This screening covered 6 crystals that contain silver. Their density and shear modulus were computed with LDA in SIESTA and are collected in the table.

| crystal | structure | density (g/cm³) | shear modulus (GPa) |
|---|---|---|---|
| CuAg2Sn | Pmm2 | 10.03 | 35.5 |
| AlCd2AgTe4 | I-42m | 5.77 | 15.6 |
| NbAg3 | Fm-3m | 10.55 | 46.9 |
| AlCdAgHgTe4 | I-4 | 6.33 | 15.6 |
| NaGa2AgSe4 | I-4 | 4.92 | 10.6 |
| LiAlAg2 | Heusler | 7.02 | 43.5 |

In this set, a higher shear modulus generally comes with a higher density, although the relation is not strict. The trend has exceptions. LiAlAg2 has a higher shear modulus than CuAg2Sn (43.5 GPa against 35.5 GPa), yet its density, 7.02 g/cm³, is lower than that of CuAg2Sn, 10.03 g/cm³. The density ranges from 4.92 g/cm³ for NaGa2AgSe4 to 10.55 g/cm³ for NbAg3.